## Drude plasma energy, volume per atom and c-axis product of resistivity and mean free path across crystals of two elements

The table below lists Drude plasma energy, volume per atom and c-axis product of resistivity and mean free path for 6 crystals of two elements, all calculated with LDA in SIESTA.

\begin{tabular}{lrrr}
\hline
crystal & Drude plasma energy (eV) & volume per atom (Å³) & c-axis product of resistivity and mean free path (×10⁻¹⁶ Ω m²) \\
\hline
Pt2Si (I4/mmm) & 7.4 & 15.1 & 6.21 \\
RuRe (WC type) & 7.8 & 13.7 & 4.87 \\
RhIr (R-3m) & 10.1 & 13.5 & 3.73 \\
CuPt (R-3m) & 7.3 & 13.1 & 14.23 \\
ZrF2 (I4/mmm) & 3.8 & 12.0 & 5.78 \\
TiH2 (I4/mmm) & 3.2 & 6.8 & 13.16 \\
\hline
\end{tabular}

In most cases the crystal with the larger volume per atom also has the higher Drude plasma energy. Compare Pt2Si with RhIr: volume per atom is 15.1 Å³ and 13.5 Å³, Drude plasma energy is 7.4 eV and 10.1 eV. So Pt2Si has the larger volume per atom but the lower Drude plasma energy. Of all crystals in the table, RhIr has the highest Drude plasma energy (10.1 eV) and TiH2 the lowest Drude plasma energy (3.2 eV).